### Table of density and mean nearest-neighbour distance for crystals of space group P-3m1

16 crystals of space group P-3m1 listed. Their density and mean nearest-neighbour distance were calculated with PBEsol, run in VASP. Mean atomic mass is not a calculated result. It follows from the formula.

```
crystal	density (g/cm³)	mean atomic mass (u)	mean nearest-neighbour distance (Å)
ZrTiMo4N6	8.344	51	2.16
RuMo2Si6	5.618	51	2.45
MnCrTe2	7.171	91	2.76
CaMg2Ni3H9	3.970	18	1.81
Ag2Au3	14.010	161	2.70
ZrTa	11.372	136	2.95
AlGaIn2O4	6.638	49	2.04
Cd2TeSe	7.259	108	2.89
ZrW2C3	12.519	82	2.19
Fe3Pd	9.149	68	2.57
CsInMo2O8	3.921	47	1.91
Co2W	13.469	101	2.50
Sr3Ti2RuO9	5.642	40	2.11
Hf2TiSi3	7.672	82	2.58
TiNbCrN3	6.900	39	2.09
AgAuPd2Sn2	11.871	126	2.73
```

For mean nearest-neighbour distance, ZrTa is at the top with 2.95 Å and CaMg2Ni3H9 at the bottom with 1.81 Å. Sorting by mean nearest-neighbour distance roughly sorts by mean atomic mass too. A larger mean nearest-neighbour distance mostly goes with a higher mean atomic mass. Compare Cd2TeSe and Ag2Au3. Cd2TeSe has the larger mean nearest-neighbour distance, 2.89 Å against 2.70 Å. But its mean atomic mass is lower, 108 u against 161 u.